**Point defects in crystals that contain aluminium, calculated change in volume per atom and distance to the site's neighbours**

The table holds change in volume per atom and distance to the site's neighbours for 17 point defects in crystals that contain aluminium. The values come from PET-OMat-S calculations run in UPET 0.3.1.

<table>
<tr><th>crystal</th><th>crystal structure</th><th>defect</th><th>change in volume (%)</th><th>mean distance to neighbours (Å)</th></tr>
<tr><td>AlBN2</td><td>P3m1</td><td>5.56% C, −1% biaxial strain in the (0001) plane</td><td>0.34</td><td>1.750</td></tr>
<tr><td>LaAlO3</td><td>R-3c</td><td>Ge-doped, cell of 40 atoms</td><td>0.40</td><td>1.908</td></tr>
<tr><td>Al5InN6</td><td>P3m1</td><td>5.56% C</td><td>0.89</td><td>1.947</td></tr>
<tr><td>Al3PN2</td><td>P3m1</td><td>25% C</td><td>1.31</td><td>1.955</td></tr>
<tr><td>AlN</td><td>wurtzite</td><td>Sn-doped, cell of 36 atoms</td><td>1.80</td><td>2.060</td></tr>
<tr><td>AlGaO3</td><td>R-3</td><td>7.14% Zn</td><td>1.08</td><td>2.100</td></tr>
<tr><td>AlInAsP</td><td>P3m1</td><td>C-doped, cell of 36 atoms</td><td>-3.12</td><td>2.157</td></tr>
<tr><td>Al2GaN3</td><td>Cmc2_1</td><td>Pb-doped, cell of 24 atoms</td><td>4.67</td><td>2.222</td></tr>
<tr><td>AlGa4InP6</td><td>R3</td><td>Si-doped, cell of 24 atoms</td><td>-0.89</td><td>2.293</td></tr>
<tr><td>Al6CoRh</td><td>P-6m2</td><td>Zn-doped, cell of 32 atoms</td><td>-0.14</td><td>2.490</td></tr>
<tr><td>Zn2Al3Ni5</td><td>P4/mmm</td><td>10% Fe</td><td>0.22</td><td>2.514</td></tr>
<tr><td>AlNi</td><td>P4/mmm</td><td>Cu-doped, −1% biaxial strain in the (001) plane, cell of 32 atoms</td><td>0.42</td><td>2.529</td></tr>
<tr><td>AlGa4As5</td><td>R3m</td><td>Sn-doped, cell of 30 atoms</td><td>1.99</td><td>2.651</td></tr>
<tr><td>AlAgS2</td><td>I-42d</td><td>Sb-doped, cell of 32 atoms</td><td>2.48</td><td>2.653</td></tr>
<tr><td>MnAl</td><td>P4/mmm</td><td>Ge-doped, cell of 32 atoms</td><td>-0.19</td><td>2.660</td></tr>
<tr><td>Al2GaAsP2</td><td>I-4m2</td><td>25% Pb</td><td>7.10</td><td>2.735</td></tr>
<tr><td>Al4In4Sb3AsP4</td><td>R3m</td><td>Pb-doped, cell of 32 atoms</td><td>1.12</td><td>2.768</td></tr>
</table>

Here change in volume per atom and distance to the site's neighbours vary without a clear connection. Mean change in volume per atom: 2.79 % for the 5 crystals that contain gallium, 0.46 % for the rest. Of all entries, Al2GaAsP2 with 25% Pb has the largest change in volume per atom, at 7.10 %, and C-doped AlInAsP the smallest, at -3.12 %.